Results for crystals of space group P3m1 that contain bismuth: lattice parameter a and elastic constant C13

For each of 16 crystals of space group P3m1 that contain bismuth, the lattice parameter a and elastic constant C13 were calculated with PET-OMAD-S using UPET and are given in the table below. Caveat: these results do not establish that every crystal here can be made. Some exist only on paper.

| crystal | a (Å) | C13 (GPa) |
|---|---|---|
| BaSrHgBi2 | 4.99 | 15.61 |
| GaInBi2 | 4.59 | 21.17 |
| Ca2Mg4Bi3P | 4.60 | 22.81 |
| AlInBi2 | 4.60 | 22.89 |
| CaSn2BiAs | 5.16 | 23.24 |
| Ga2InBiSb2 | 4.46 | 23.62 |
| CaMg2BiAs | 4.53 | 24.35 |
| CaMg2BiP | 4.47 | 26.04 |
| Ga3BiSbP | 4.20 | 29.57 |
| Ga2InBiN2 | 3.32 | 30.78 |
| CaZn2BiAs | 4.31 | 30.97 |
| Al2GaBiAs2 | 4.14 | 31.18 |
| Bi8Se3S | 4.23 | 38.05 |
| HgBiS2 | 3.95 | 49.43 |
| CuAuSnBi | 4.35 | 61.41 |
| CuAgPdBi | 3.23 | 96.65 |

The extremes of elastic constant C13 are 96.65 GPa for CuAgPdBi and 15.61 GPa for BaSrHgBi2. As a rule, the elastic constant C13 is lower for the crystals whose lattice parameter a is larger. The tendency does not hold for CuAuSnBi and Ga2InBiN2. Although CuAuSnBi has the larger lattice parameter a, 4.35 Å against 3.32 Å, its elastic constant C13 of 61.41 GPa is higher than the 30.78 GPa of Ga2InBiN2.